For 18 crystals that contain oxygen, the formation energy, mean nearest-neighbour distance and density given here come from MACE-MPA-0+D3(BJ) calculations run in MACE 0.3.16. Unlike the other columns, the mean atomic mass follows directly from the formula.

| crystal | structure | formation energy (eV/atom) | mean atomic mass (u) | mean nearest-neighbour distance (Å) | density (g/cm³) |
|---|---|---|---|---|---|
| KNa2AgO2 | I4mm | -1.1412 | 37 | 2.226 | 3.416 |
| SnO2 | Fd-3m | -1.3358 | 50 | 1.937 | 2.797 |
| SiGe2SnO8 | P1 | -2.0307 | 35 | 1.726 | 3.741 |
| Si2SnCO8 | C2 | -2.0814 | 26 | 1.565 | 3.649 |
| Mg3CdO4 | Amm2 | -2.3631 | 31 | 1.989 | 3.822 |
| SrSnO3 | Imma | -2.5127 | 51 | 2.156 | 6.268 |
| Si3GeO8 | Immm | -2.6381 | 24 | 1.784 | 4.722 |
| ScInO3 | R32 | -2.7620 | 42 | 2.106 | 5.559 |
| RbLiTa2O6 | Amm2 | -2.7937 | 55 | 2.030 | 7.061 |
| NaLiTa2O6 | Amm2 | -2.8165 | 49 | 1.996 | 6.495 |
| MgSiO3 | Ibam | -2.9742 | 20 | 1.692 | 2.348 |
| SiO2 | P4_12_12 | -2.9922 | 20 | 1.626 | 2.373 |
| Sr2HfSnO6 | Fm-3m | -3.0635 | 57 | 2.215 | 6.886 |
| HfTiSi2O8 | Immm | -3.1000 | 34 | 1.828 | 5.942 |
| TiO2 | C2/m | -3.2155 | 27 | 1.860 | 3.654 |
| BaSc2TiO6 | R32 | -3.2338 | 37 | 1.989 | 4.640 |
| Ba2HfTiO6 | P4/mmm | -3.4588 | 60 | 2.190 | 7.218 |
| LuYO3 | P3m1 | -3.8062 | 62 | 2.237 | 7.964 |

LuYO3 has the highest density in the table (7.964 g/cm³), and MgSiO3 has the lowest density (2.348 g/cm³). In general, the density is higher where the mean atomic mass is higher. Compare SnO2 with Si3GeO8: the mean atomic mass is 50 u against 24 u, while the density is 2.797 g/cm³ against 4.722 g/cm³, so the density of SnO2 is lower despite its higher mean atomic mass. Density equals mean atomic mass over volume per atom. The atoms of SnO2 are heavier than those of Si3GeO8, but they occupy more room (29.82 Å³ against 8.35 Å³), so SnO2 is the less dense crystal.